## Density of states near the Fermi level, density and mean nearest-neighbour distance of crystals of two elements

Below are calculated values of the density of states near the Fermi level, density and mean nearest-neighbour distance for 8 crystals of two elements. The method throughout was r2SCAN, run in GPAW 26.7.0.

| crystal | structure | DOS within 0.2 eV of the Fermi level (states/eV per atom) | density (g/cm³) | mean nearest-neighbour distance (Å) |
|---|---|---|---|---|
| PtGe2 | Pnnm | 0.352 | 10.6 | 2.51 |
| ZnAg | Fd-3m | 0.239 | 9.1 | 2.74 |
| Mo3C2 | P6_3/mmc | 0.579 | 8.5 | 2.10 |
| GeSn | Fmmm | 0.340 | 6.8 | 2.70 |
| AsTe | rock salt | 0.491 | 6.6 | 2.94 |
| NaAg2 | cubic Laves | 0.278 | 6.4 | 2.96 |
| CuS | zinc blende | 0.797 | 4.6 | 2.24 |
| SrP6 | Pm-3m | 0.375 | 2.3 | 2.33 |

On the whole, crystals with a higher density of states near the Fermi level have a smaller mean nearest-neighbour distance. The tendency is not without exceptions. Compare AsTe and PtGe2. Although AsTe has the higher density of states near the Fermi level (0.491 states/eV per atom, with 0.352 states/eV per atom for PtGe2), its mean nearest-neighbour distance is larger, at 2.94 Å against 2.51 Å. The density of states near the Fermi level is highest for CuS (0.797 states/eV per atom) and lowest for ZnAg (0.239 states/eV per atom).